Calculations with LDA in CP2K 2026.2 gave the mean nearest-neighbour distance, layer spacing and electron affinity of 9 sheets that contain germanium shown in the table.

```
crystal        form  mean nearest-neighbour distance (Å)  layer spacing (Å)  electron affinity (eV)
Ge2Sb2Se5  2 layers                                2.761             15.663                    4.74
GeBi2Te4   2 layers                                3.000             13.572                    4.36
GeBiSbTe4  2 layers                                2.981             13.507                    4.34
GaGeTe     2 layers                                2.483             11.522                    4.14
GeTe       2 layers                                2.741              6.697                    4.76
CrGeTe3    2 layers                                2.565              6.675                    4.88
GeSnSe2S2  2 layers                                2.496              5.847                    5.73
GeAsSe     3 layers                                2.377              5.679                    3.94
GeC        3 layers                                1.830              3.501                    4.19
```

Of all entries, Ge2Sb2Se5 has the largest layer spacing, at 15.663 Å, and GeC the smallest, at 3.501 Å. Crystals with a larger mean nearest-neighbour distance tend to have a larger layer spacing. CrGeTe3 and GaGeTe do not follow this tendency. The mean nearest-neighbour distance of CrGeTe3 is larger (2.565 Å vs. 2.483 Å), yet its layer spacing is smaller than that of GaGeTe (6.675 Å vs. 11.522 Å). GaGeTe and GeSnSe2S2 have nearly the same mean nearest-neighbour distance (2.483 Å and 2.496 Å) but clearly different layer spacing (11.522 Å and 5.847 Å).